**Crystals of space group Amm2 and their calculated effective hole mass, formation energy and effective electron mass**

Each of the 13 crystals of space group Amm2 in the table was calculated with r2SCAN using GPAW, and the columns give their effective hole mass, formation energy and effective electron mass.

\begin{tabular}{lrrr}
\hline
crystal & hole mass (mₑ) & formation energy (eV/atom) & electron mass (mₑ) \\
\hline
AlGaIn6Se8 & 0.4 & -0.637 & 0.434 \\
HfPbO3 & 0.6 & -2.750 & 0.335 \\
Al2Ga2SbAs2P & 0.2 & -0.443 & 0.153 \\
Ga3AlAs4 & 0.2 & -0.496 & 0.071 \\
NaLaHf2O6 & 1.4 & -3.486 & 0.779 \\
AlIn3Sb2P2 & 0.3 & -0.297 & 0.062 \\
Zn3CdSeS3 & 0.4 & -0.883 & 0.169 \\
Mn2SeSO8 & 1.2 & -1.410 & 0.535 \\
SnP2H5CI3 & 0.8 & -0.011 & 0.330 \\
AlGa3Sb2As2 & 0.1 & -0.340 & 0.072 \\
Zr3HfS8 & 0.4 & -1.595 & 0.238 \\
KLaHf2O6 & 1.4 & -3.540 & 0.656 \\
ZrHfPb2O6 & 0.6 & -2.734 & 0.345 \\
\hline
\end{tabular}

The formation energy and the effective electron mass run roughly against each other: a higher formation energy usually comes with a smaller effective electron mass. The trend does not hold for SnP2H5CI3 and Ga3AlAs4. With -0.011 eV/atom, SnP2H5CI3 has the higher formation energy (against -0.496 eV/atom for Ga3AlAs4), but its effective electron mass is larger: 0.330 mₑ against 0.071 mₑ. One more exception involves AlGaIn6Se8 and Zr3HfS8. If we compare the two, the formation energy of AlGaIn6Se8 is higher, -0.637 eV/atom against -1.595 eV/atom. Its effective electron mass, however, is larger: 0.434 mₑ for AlGaIn6Se8 and 0.238 mₑ for Zr3HfS8. The highest formation energy in the table belongs to SnP2H5CI3 (-0.011 eV/atom), the lowest to KLaHf2O6 (-3.540 eV/atom).